# Distance to the site's neighbours, substitution energy and change in volume per atom across point defects in crystals that contain gold

Below are the distance to the site's neighbours, substitution energy and change in volume per atom of 10 point defects in crystals that contain gold, each calculated with PET-MAD-S 1.6 using UPET.

| crystal | crystal structure | defect | mean distance to neighbours (Å) | substitution energy (eV) | change in volume (%) |
|---|---|---|---|---|---|
| TaAu3Te2S2 | Cmm2 | Mo-doped, −0.8% biaxial strain in the (010) plane, cell of 32 atoms | 2.31 | 2.0 | -0.3 |
| ThAl2Au2 | P4/nmm | Ag-doped, cell of 30 atoms | 2.60 | 1.2 | 0.4 |
| BaAu2SnS4 | C222_1 | Bi-doped, cell of 32 atoms | 2.69 | 1.1 | 0.6 |
| CaAl9CoAu | P-6m2 | Si-doped, cell of 24 atoms | 2.74 | 0.6 | -0.9 |
| AuSn | NiAs type | Pd-doped, cell of 32 atoms | 2.80 | -0.7 | -0.9 |
| LaNiAuSn2 | Cmme | Bi-doped, cell of 30 atoms | 2.83 | 0.4 | 0.8 |
| AgAu3 | I4/mmm | In-doped, cell of 32 atoms | 2.94 | -0.5 | 0.6 |
| AuPtSn4 | R-3m | Bi-doped, cell of 24 atoms | 3.17 | 0.4 | 1.1 |
| Au5Sn | R32 | Pb-doped, cell of 24 atoms | 3.18 | 0.3 | 4.0 |
| KAu5 | P6/mmm | Ba-doped, cell of 36 atoms | 3.57 | -1.6 | 0.6 |

Mo-doped TaAu3Te2S2 has the highest substitution energy here (2.0 eV), while Ba-doped KAu5 has the lowest (-1.6 eV). On the whole, a larger distance to the site's neighbours mostly comes with a lower substitution energy here. I note an exception in Bi-doped AuPtSn4 and Pd-doped AuSn. The distance to the site's neighbours is 3.17 Å for Bi-doped AuPtSn4 and 2.80 Å for Pd-doped AuSn, and the substitution energy is 0.4 eV and -0.7 eV, so the substitution energy of Bi-doped AuPtSn4 is higher.

All defects are neutral. Their energies refer to atoms exchanged with the pure elements.